**Calculated band gaps for crystals of four elements**

We ran revPBE calculations in PySCF on 12 crystals of four elements, and what you see in the table are the resulting band gaps. Before these calculations, the crystal structures had already been relaxed with PBEsol. The mean atomic mass isn't something we calculated. It follows directly from the formula.

\begin{tabular}{lrrr}
\hline
crystal & structure & band gap (eV) & mean atomic mass (u) \\
\hline
KScTi2O6 & P4/mmm & 1.833 & 28 \\
BaSrTi2O6 & P4/mmm & 1.804 & 42 \\
BaSrTi2O6 & Fm-3m & 1.803 & 42 \\
LaTaSi2O8 & I-4m2 & 3.129 & 42 \\
Ba2CaTeO6 & Fm-3m & 3.106 & 54 \\
In2CuPS2 & I-4m2 & 0.000 & 65 \\
K10Au2As3P & P3m1 & 0.625 & 65 \\
HfTiPb2O6 & P4mm & 2.532 & 74 \\
NbPb2BiO6 & Pmm2 & 1.383 & 81 \\
ScZrTaV & Pmm2 & 0.000 & 92 \\
La2CdPd4Pb & P-3m1 & 0.000 & 128 \\
Ag3AuPb3Sb & Pmm2 & 0.000 & 158 \\
\hline
\end{tabular}

There's a tendency here in the other direction. Where the mean atomic mass is higher, the band gap is usually smaller. Against the trend, HfTiPb2O6 has a higher mean atomic mass than BaSrTi2O6 (Fm-3m), 74 u against 42 u, and a band gap that is larger, 2.532 eV against 1.803 eV. The 7 crystals that contain oxygen have a mean band gap of 2.227 eV, and the rest have one of 0.125 eV.